Calculations with PBE in GPAW gave band gap and Young's modulus for 15 crystals of space group Cm. The results are listed below.

```json
[
  {"crystal": "Cs2Rb2Se3S3", "band gap (eV)": 1.0, "Young's modulus (GPa)": 14.62},
  {"crystal": "Rb2K2Se3S3", "band gap (eV)": 0.8, "Young's modulus (GPa)": 18.81},
  {"crystal": "MgZnCd2Te4", "band gap (eV)": 1.0, "Young's modulus (GPa)": 39.48},
  {"crystal": "MgZn2CdTe4", "band gap (eV)": 1.1, "Young's modulus (GPa)": 44.28},
  {"crystal": "GeSnTeS", "band gap (eV)": 0.4, "Young's modulus (GPa)": 47.83},
  {"crystal": "GeSnS2", "band gap (eV)": 0.3, "Young's modulus (GPa)": 54.96},
  {"crystal": "Li2TiCu2S4", "band gap (eV)": 1.5, "Young's modulus (GPa)": 58.34},
  {"crystal": "Zn2CdSe2S", "band gap (eV)": 1.0, "Young's modulus (GPa)": 62.57},
  {"crystal": "Al2SbAs", "band gap (eV)": 1.0, "Young's modulus (GPa)": 84.21},
  {"crystal": "SiGe3Sn2", "band gap (eV)": 0.0, "Young's modulus (GPa)": 86.25},
  {"crystal": "Al4Sb2AsP", "band gap (eV)": 1.0, "Young's modulus (GPa)": 87.84},
  {"crystal": "Al4As3P", "band gap (eV)": 1.5, "Young's modulus (GPa)": 104.14},
  {"crystal": "Zn3Be3Se2S4", "band gap (eV)": 2.8, "Young's modulus (GPa)": 105.56},
  {"crystal": "TaNbP2", "band gap (eV)": 0.0, "Young's modulus (GPa)": 283.28},
  {"crystal": "Sc2AlInN4", "band gap (eV)": 1.3, "Young's modulus (GPa)": 309.03}
]
```

The Young's modulus is highest for Sc2AlInN4 (309.03 GPa) and lowest for Cs2Rb2Se3S3 (14.62 GPa). Here the band gap says little about the Young's modulus. No clear trend is seen.